Calculated electron affinity, band gap and ionisation energy for films with (100) faces

The 10 films with (100) faces in the table below are compared by their electron affinity, band gap and ionisation energy. Every entry is a calculated value, obtained with HSE06 as implemented in VASP 6.6.1. The geometries were not optimised in these calculations but taken from an earlier relaxation with PBEsol.

| crystal | crystal structure | film | electron affinity (eV) | band gap (eV) | ionisation energy (eV) |
|---|---|---|---|---|---|
| Si5Ge(100) | Imm2 | 3.9 Å, H-capped | 2.64 | 2.919 | 5.56 |
| LiBeAs(100) | P4/nmm | 11.2 Å | 2.68 | 1.845 | 4.52 |
| SiGe5(100) | Imm2 | 6.0 Å, H-capped | 2.87 | 2.188 | 5.06 |
| LaTeF(100) | P4/nmm | 4.3 Å | 2.99 | 2.907 | 5.89 |
| Si2Ge3Sn(100) | I-4m2 | 6.1 Å, H-capped | 3.12 | 1.748 | 4.87 |
| SiGe(100) | I-4m2 | 7.9 Å, H-capped | 3.14 | 1.840 | 4.98 |
| GaInAs2(100) | – | 12 Å, As at the surface | 3.73 | 1.639 | 5.37 |
| MgZnO2(100) | Pmmn | 4.5 Å | 4.08 | 1.101 | 5.19 |
| Al4GaAs5(100) | I-4 | 9.0 Å | 4.21 | 1.070 | 5.28 |
| YAl4N5(100) | C2/m | 17.4 Å | 4.70 | 1.110 | 5.81 |

Among these crystals, YAl4N5(100) has the largest electron affinity, at 4.70 eV, and Si5Ge(100) the smallest, at 2.64 eV. A larger band gap usually goes along with a smaller electron affinity, although the pattern is not strict.

The tendency does not hold everywhere. For LaTeF(100), the band gap is 2.907 eV, above the 1.845 eV of LiBeAs(100), but the electron affinity of LaTeF(100), 2.99 eV, is larger than that of LiBeAs(100), 2.68 eV. For the 4 members of the table that contain germanium, the mean electron affinity comes to 2.94 eV. The other crystals reach a mean of 3.73 eV.